Calculated electron affinity, minimum direct gap and ionisation energy of films with (110) faces

This section reports the electron affinity, minimum direct gap and ionisation energy of 9 films with (110) faces. The values were computed at the WC level using PySCF. The crystal structures had been relaxed with PBE before these calculations.

| crystal | crystal structure | film | electron affinity (eV) | minimum direct gap (eV) | ionisation energy (eV) |
|---|---|---|---|---|---|
| InP(110) | – | 13 Å, P at the surface | 4.3 | 0.95 | 5.25 |
| Zn3TeSe2(110) | – | 12 Å, Te at the surface | 3.8 | 1.29 | 5.06 |
| InAs(110) | zinc blende | 6.6 Å | 4.5 | 0.82 | 4.95 |
| BN(110) | zinc blende | 7.7 Å | 4.3 | 3.00 | 6.74 |
| In3SbP2(110) | – | 13 Å, Sb at the surface | 4.0 | 0.32 | 4.29 |
| PbTe(110) | rock salt | 11.6 Å | 4.3 | 0.47 | 4.62 |
| Li2S(110) | antifluorite | 10.1 Å | 2.0 | 3.59 | 5.49 |
| ZnSe(110) | – | 12 Å, Se at the surface | 4.0 | 1.58 | 5.59 |
| CsKSnCl6(110) | F-43m | 7.4 Å | 4.5 | 2.69 | 7.19 |

- The ionisation energy ranges from 4.29 eV for In3SbP2(110) to 7.19 eV for CsKSnCl6(110).
- The ionisation energy and the minimum direct gap tend to increase together.
- CsKSnCl6(110) and Li2S(110) run against this tendency. CsKSnCl6(110) has the higher ionisation energy (7.19 eV against 5.49 eV), yet its minimum direct gap is smaller (2.69 eV against 3.59 eV).
- Li2S(110) and ZnSe(110) have nearly the same ionisation energy, at 5.49 eV and 5.59 eV. Their minimum direct gaps, however, differ clearly: 3.59 eV and 1.58 eV.